Computed ionisation energy and mean nearest-neighbour distance of selected films with (100) faces that contain oxygen

Calculated values of ionisation energy and mean nearest-neighbour distance are given below for 9 films with (100) faces that contain oxygen. All were obtained with PBE in CP2K 2026.2.

```
crystal      crystal structure    film  ionisation energy (eV)  mean nearest-neighbour distance (Å)
ZnSnO3(100)               C2/m  19.0 Å                     6.2                               1.9907
ZrHfO4(100)               Pmmn   7.1 Å                     6.1                               2.0142
SiGeO4(100)               P2_1   4.4 Å                     8.4                               1.6624
SnO2(100)                  I-4  10.0 Å                     7.9                               1.9765
HfO2(100)             P4_2/nmc  16.0 Å                     5.7                               2.0353
ScTaO4(100)               Cmmm   6.7 Å                     7.0                               1.8893
LaTaO4(100)              I-4m2  10.0 Å                     5.2                               2.0094
TiO2(100)             P4_2/mnm  13.8 Å                     7.6                               1.8736
YTaO4(100)               I-4m2   4.0 Å                     7.0                               1.9540
```

The ionisation energy is highest for SiGeO4(100), with 8.4 eV, and lowest for LaTaO4(100), with 5.2 eV. On the whole, the ionisation energy is lower where the mean nearest-neighbour distance is larger, although the tendency is not strict. The tendency does not hold for SnO2(100) compared with ScTaO4(100). With mean nearest-neighbour distance values of 1.9765 Å and 1.8893 Å, their ionisation energies are 7.9 eV and 7.0 eV, so the ionisation energy of SnO2(100) is higher. Nearly equal values of the mean nearest-neighbour distance are found for ZnSnO3(100) and SnO2(100) (1.9907 Å, 1.9765 Å), but the ionisation energy is clearly different (6.2 eV against 7.9 eV).